## Calculated substitution energy and distance to the site's neighbours of point defects in crystals that contain arsenic

For 12 point defects in crystals that contain arsenic, we calculated substitution energy and distance to the site's neighbours with PET-OMat-S+D3(BJ), using UPET. The results are given in the following table.

```json
[
  {"crystal": "RbKAs2F12", "crystal structure": "P-1", "defect": "Sb-doped, cell of 32 atoms", "substitution energy (eV)": -1.2, "mean distance to neighbours (Å)": 1.92},
  {"crystal": "GaIn4AsP4", "crystal structure": "R3m", "defect": "Se-doped, cell of 30 atoms", "substitution energy (eV)": -0.4, "mean distance to neighbours (Å)": 2.72},
  {"crystal": "AlGa2As3", "crystal structure": "Imm2", "defect": "Se-doped, −1% biaxial strain in the (001) plane, cell of 30 atoms", "substitution energy (eV)": -0.2, "mean distance to neighbours (Å)": 2.55},
  {"crystal": "Al2In2Sb3As", "crystal structure": "Pm", "defect": "Te-doped, cell of 32 atoms", "substitution energy (eV)": 0.1, "mean distance to neighbours (Å)": 2.84},
  {"crystal": "OsAs2", "crystal structure": "Pnnm", "defect": "Sb-doped, cell of 24 atoms", "substitution energy (eV)": 0.5, "mean distance to neighbours (Å)": 2.59},
  {"crystal": "Ga6As5P", "crystal structure": "P3m1", "defect": "Be-doped, cell of 36 atoms", "substitution energy (eV)": 0.6, "mean distance to neighbours (Å)": 2.26},
  {"crystal": "Al2Ga4Sb5As", "crystal structure": "P3m1", "defect": "Sn-doped, cell of 48 atoms", "substitution energy (eV)": 0.8, "mean distance to neighbours (Å)": 2.60},
  {"crystal": "BAs", "crystal structure": "zinc blende", "defect": "Se-doped, cell of 32 atoms", "substitution energy (eV)": 1.0, "mean distance to neighbours (Å)": 2.10},
  {"crystal": "Mg6BiSbAs2", "crystal structure": "Fmm2", "defect": "Ge-doped, cell of 50 atoms", "substitution energy (eV)": 1.1, "mean distance to neighbours (Å)": 2.62},
  {"crystal": "Al3InAs4", "crystal structure": "P-43m", "defect": "Ge-doped, cell of 32 atoms", "substitution energy (eV)": 1.3, "mean distance to neighbours (Å)": 2.49},
  {"crystal": "Al8BiAs7", "crystal structure": "Pmm2", "defect": "Si-doped, cell of 32 atoms", "substitution energy (eV)": 1.5, "mean distance to neighbours (Å)": 2.44},
  {"crystal": "Al5B2As5P2", "crystal structure": "R3m", "defect": "Pb-doped, cell of 42 atoms", "substitution energy (eV)": 2.2, "mean distance to neighbours (Å)": 2.66}
]
```

At the upper end of the substitution energy column stands Pb-doped Al5B2As5P2 with 2.2 eV. At the lower end stands Sb-doped RbKAs2F12 with -1.2 eV. Comparing the distance to the site's neighbours with the substitution energy across the table reveals no consistent pattern. The defect energies are for neutral defects, with atoms exchanged with the pure elements.